This memo covers 15 crystals that contain germanium. For each one the table gives elastic constant C33, elastic constant C13, elastic constant C11 and Young's modulus, as calculated with MACE-MPA-0 in MACE 0.3.16.

| crystal | C33 (GPa) | C13 (GPa) | C11 (GPa) | Young's modulus (GPa) |
|---|---|---|---|---|
| GePb4 (R-3m) | 40.3 | 24.8 | 37.3 | 16.63 |
| BaSrGe2O6 (P4/mmm) | 249.8 | 108.2 | 258.1 | 265.33 |
| GeSnO4 (I-4m2) | 199.1 | 112.0 | 268.3 | 162.82 |
| TaCo6SiGe (P-6) | 251.7 | 143.1 | 317.6 | 161.33 |
| Si7Ge3 (R3m) | 165.4 | 40.5 | 155.8 | 118.22 |
| Ge3Sn2Te4Se (R3m) | 25.9 | 20.1 | 63.8 | 32.71 |
| Ge3Sn (P-4m2) | 81.0 | 45.8 | 93.6 | 66.39 |
| Ge4Pb (I-4m2) | 67.3 | 40.0 | 84.2 | 55.69 |
| La2MgGeO6 (P4/mmm) | 314.0 | 103.4 | 298.1 | 238.93 |
| FeGe2 (P4/mmm) | 289.2 | 98.9 | 196.4 | 165.54 |
| Ti2NiPtGe2 (R3m) | 241.1 | 105.8 | 225.5 | 150.08 |
| LiZnGe (P6_3mc) | 39.0 | 38.7 | 102.6 | 44.89 |
| Si14GeC (P-42m) | 111.5 | 57.5 | 110.2 | 108.79 |
| MgGeN2 (I-42d) | 172.5 | 123.7 | 221.9 | 200.98 |
| VPt4Ge (P-6m2) | 264.1 | 147.9 | 274.8 | 88.88 |

Sorting by elastic constant C33 mostly sorts by Young's modulus as well: crystals with a higher elastic constant C33 generally show a higher Young's modulus. The trend breaks for VPt4Ge and MgGeN2. With 264.1 GPa against 172.5 GPa, the elastic constant C33 of VPt4Ge is higher, while its Young's modulus of 88.88 GPa is lower than the 200.98 GPa of MgGeN2.